**Crystals that contain lanthanum: formation energy and maximum atomic spin moment**

The following table holds calculated values. It gives the formation energy and maximum atomic spin moment for 10 crystals that contain lanthanum. The calculations used PBEsol in GPAW. The formula of each crystal gives its mean atomic mass. No calculation is involved in that value.

```
crystal,structure,formation energy (eV/atom),mean atomic mass (u),max. spin moment of an atom (μB)
LaRu3Pb2,P6/mmm,0.2104,142.8,0.21
LaVZn2,P4/mmm,0.0638,80.2,1.47
La2TiBiO6,R3,-2.7542,63.1,0.24
LaTi2BiO6,Pmm2,-2.7025,54.0,0.12
LaFeBi2O6,R3,-1.7013,70.9,3.89
La2CoSiO6,P4/mmm,-2.7134,46.1,1.37
La2TiCuO6,Fm-3m,-2.7427,48.5,0.62
LaFeS3,cubic perovskite,-1.1590,58.2,2.20
LaZn2Fe,P4/mmm,0.0479,81.4,2.30
LaRu2BiO6,P4/mmm,-1.4074,64.6,0.35
```

Where the formation energy is higher, the mean atomic mass is usually higher too. LaTi2BiO6 and La2TiBiO6 go against this tendency. The formation energy of LaTi2BiO6 is higher, at -2.7025 eV/atom against -2.7542 eV/atom. Yet its mean atomic mass is lower, at 54.0 u against 63.1 u. The formation energy ranges from -2.7542 eV/atom for La2TiBiO6 to 0.2104 eV/atom for LaRu3Pb2.